## Calculated band gap, mean nearest-neighbour distance, effective electron mass and minimum optical phonon frequency for crystals that contain oxygen

Below are band gap, mean nearest-neighbour distance, effective electron mass and minimum optical phonon frequency of 8 crystals that contain oxygen. All values come from r2SCAN calculations run in the unnamed code.

| crystal | band gap (eV) | mean nearest-neighbour distance (Å) | electron mass (mₑ) | min. optical phonon at Γ (cm⁻¹) |
|---|---|---|---|---|
| Ca4BiAsO (I4mm) | 1.454 | 2.6284 | 0.3 | 76.3 |
| Lu2O3 (R-3c) | 4.603 | 2.1807 | 0.4 | 112.4 |
| Ba2SrTi3O9 (Pm) | 2.542 | 2.0590 | 0.8 | -55.9 |
| ScAlGaBiO6 (R3) | 3.485 | 1.9782 | 0.7 | 129.8 |
| Na3PO4 (I-42m) | 4.541 | 1.8272 | 0.5 | 130.1 |
| Hf2SiGeO8 (I-4m2) | 5.688 | 1.7543 | 0.6 | 128.5 |
| GeSO3 (P2_1/m) | 3.809 | 1.6377 | 0.9 | 69.7 |
| CO2 (P6_222) | 7.086 | 1.3841 | 1.2 | -260.7 |

Crystals with a larger effective electron mass mostly have a smaller mean nearest-neighbour distance. The comparison between Ba2SrTi3O9 and Na3PO4 breaks the pattern. The effective electron mass is 0.8 mₑ for Ba2SrTi3O9 and 0.5 mₑ for Na3PO4, but the mean nearest-neighbour distance of Ba2SrTi3O9, 2.0590 Å, is larger than the 1.8272 Å found for Na3PO4. The mean nearest-neighbour distance spans 1.3841 Å (CO2) to 2.6284 Å (Ca4BiAsO). Any frequency listed below zero is imaginary, which means this form of the structure is not stable. These calculations do not show whether all of these crystals can be made, and some exist only on paper.